Table of bulk modulus and elastic constant C11 for crystals that contain gold

Calculations with PET-OMat-S in UPET gave the bulk modulus and elastic constant C11 of 15 crystals that contain gold. The table shows the results. The mean atomic mass is not a calculated result. It follows from the formula.

<table>
<tr><th>crystal</th><th>structure</th><th>bulk modulus (GPa)</th><th>mean atomic mass (u)</th><th>C11 (GPa)</th></tr>
<tr><td>Fe2Co2Au3</td><td>I4mm</td><td>148.8</td><td>117.2</td><td>188</td></tr>
<tr><td>GaCo4AuS8</td><td>F-43m</td><td>107.8</td><td>54.2</td><td>170</td></tr>
<tr><td>HfGaAu</td><td>half-Heusler</td><td>123.5</td><td>148.4</td><td>170</td></tr>
<tr><td>NiAu3</td><td>Cu3Au type</td><td>147.1</td><td>162.4</td><td>165</td></tr>
<tr><td>VAu7</td><td>Fm-3m</td><td>131.5</td><td>178.7</td><td>144</td></tr>
<tr><td>Sr2AgAuAs2</td><td>P-6m2</td><td>52.3</td><td>105.0</td><td>119</td></tr>
<tr><td>Cu2AuPdSn2</td><td>I4mm</td><td>93.4</td><td>111.3</td><td>117</td></tr>
<tr><td>InCuAu2</td><td>I4/mmm</td><td>104.8</td><td>143.1</td><td>116</td></tr>
<tr><td>Ba2AgAuP2</td><td>P-6m2</td><td>55.5</td><td>106.9</td><td>113</td></tr>
<tr><td>InAu2PdSb</td><td>P3m1</td><td>78.5</td><td>147.4</td><td>88</td></tr>
<tr><td>CuAgAu3Sn3</td><td>P3m1</td><td>74.2</td><td>139.8</td><td>83</td></tr>
<tr><td>LiTlCuAu</td><td>F-43m</td><td>65.0</td><td>118.0</td><td>72</td></tr>
<tr><td>InAuSb2</td><td>P3m1</td><td>43.0</td><td>138.8</td><td>50</td></tr>
<tr><td>Li3Au</td><td>Fm-3m</td><td>34.7</td><td>54.4</td><td>37</td></tr>
<tr><td>CsRbAu2</td><td>P4/mmm</td><td>11.2</td><td>153.1</td><td>21</td></tr>
</table>

In this table, the elastic constant C11 of Fe2Co2Au3 is the highest, at 188 GPa. That of CsRbAu2 is the lowest, at 21 GPa. The bulk modulus tends to follow the elastic constant C11. When the elastic constant C11 is higher, the bulk modulus is mostly higher. An exception is Sr2AgAuAs2. Its elastic constant C11 of 119 GPa is higher than the 88 GPa of InAu2PdSb. Its bulk modulus of 52.3 GPa is lower than the 78.5 GPa of InAu2PdSb.